The following table summarises calculated maximum shift of a host atom and density of states near the Fermi level for 12 point defects in crystals that contain tungsten, obtained with PBE in GPAW.

| crystal | crystal structure | defect | max. shift of a host atom (Å) | DOS within 0.4 eV of the Fermi level (states/eV per atom) |
|---|---|---|---|---|
| W3Si4Ge2 | Fmm2 | W vacancy (next to 2 Ge and 8 Si), cell of 26 atoms | 0.117 | 0.20 |
| WSiGe | Fmm2 | Si-on-Ge antisite (next to 1 Ge, 4 Si and 5 W), cell of 27 atoms | 0.035 | 0.21 |
| Al10WMo | P312 | Mo-on-Al antisite (site 5 of 5), cell of 36 atoms | 0.035 | 0.27 |
| TiTaWC3 | Amm2 | Ti vacancy (site 1 of 2), cell of 23 atoms | 0.138 | 0.30 |
| Al12W | Im-3 | Al interstitial, cell of 27 atoms | 0.609 | 0.30 |
| WMo3C4 | Pmm2 | Mo vacancy (site 1 of 2), cell of 31 atoms | 0.113 | 0.32 |
| W3MoSi8 | Pmmm | Si vacancy (next to 2 Mo, 5 Si and 3 W), cell of 23 atoms | 0.124 | 0.37 |
| WGe2 | I4/mmm | Ge vacancy, cell of 26 atoms | 0.374 | 0.39 |
| TaWMo5P7 | P3m1 | Mo vacancy (site 3 of 5), cell of 41 atoms | 0.074 | 0.41 |
| NbW2 | I4/mmm | W-on-Nb antisite, −1.6% biaxial strain in the (001) plane, cell of 27 atoms | 0.016 | 0.42 |
| TiWPC | P-6m2 | P vacancy (next to 6 Ti), cell of 31 atoms | 0.035 | 0.46 |
| TiWC | P3m1 | Ti vacancy, cell of 26 atoms | 0.075 | 0.53 |

Within this set, the density of states near the Fermi level of a crystal gives little indication of its maximum shift of a host atom. The maximum shift of a host atom ranges from 0.016 Å for the W-on-Nb antisite in NbW2 to 0.609 Å for the Al interstitial in Al12W.